For 13 chlorine-doped crystals, the change in volume per atom, density of states near the Fermi level, substitution energy and distance to the site's neighbours listed here were obtained from calculations with PBEsol, carried out in the unnamed code.

\begin{tabular}{lrrrrrr}
\hline
crystal & crystal structure & defect & change in volume (\%) & DOS within 0.4 eV of the Fermi level (states/eV per atom) & substitution energy (eV) & mean distance to neighbours (Å) \\
\hline
Th3YP8 & Pm & Cl-doped, cell of 24 atoms & 1.04 & 0.2 & -2.0 & 3.02 \\
BaSrTa2O6 & P4/mmm & Cl-doped, cell of 40 atoms & 2.69 & 0.3 & 5.0 & 2.33 \\
ZrTa4C5 & R-3m & Cl-doped, cell of 40 atoms & 2.10 & 0.3 & 2.1 & 2.49 \\
CdCu2SnTe2Se2 & Fmm2 & Cl-doped, cell of 32 atoms & -1.40 & 0.3 & -0.5 & 2.64 \\
TiS & WC type & Cl-doped, cell of 54 atoms & 0.08 & 0.3 & 1.4 & 2.48 \\
HfTi2N3 & P-3m1 & Cl-doped, cell of 24 atoms & 4.87 & 0.4 & 3.4 & 2.41 \\
Nb6AlSiC4 & P-6m2 & Cl-doped, cell of 48 atoms & 2.02 & 0.4 & 2.8 & 2.45 \\
Cu3AsSe4 & I-42m & Cl-doped, cell of 32 atoms & -0.06 & 0.4 & -0.6 & 2.51 \\
TiV3O8 & Cmmm & Cl-doped, cell of 24 atoms & 4.61 & 0.4 & 2.4 & 2.34 \\
RuO3 & P6\_322 & Cl-doped, cell of 24 atoms & 3.86 & 0.5 & 0.9 & 2.30 \\
CsOs2O6 & Fd-3m & Cl-doped, cell of 36 atoms & 2.27 & 0.5 & 1.1 & 2.42 \\
La2SeS & P4/mmm & Cl-doped, cell of 32 atoms & 0.03 & 0.6 & 0.9 & 3.05 \\
Fe2SeO & Cmmm & Cl-doped, cell of 32 atoms & 2.25 & 1.0 & 2.8 & 2.25 \\
\hline
\end{tabular}

The change in volume per atom ranges from -1.40 % for Cl-doped CdCu2SnTe2Se2 to 4.87 % for Cl-doped HfTi2N3. The distance to the site's neighbours generally decreases as the change in volume per atom increases. Where the change in volume per atom is larger, the distance to the site's neighbours is for the most part smaller. An exception is found in Cl-doped HfTi2N3 and Cl-doped Fe2SeO. The change in volume per atom of Cl-doped HfTi2N3 is larger (4.87 % against 2.25 %), but its distance to the site's neighbours, at 2.41 Å, is larger than that of Cl-doped Fe2SeO, at 2.25 Å.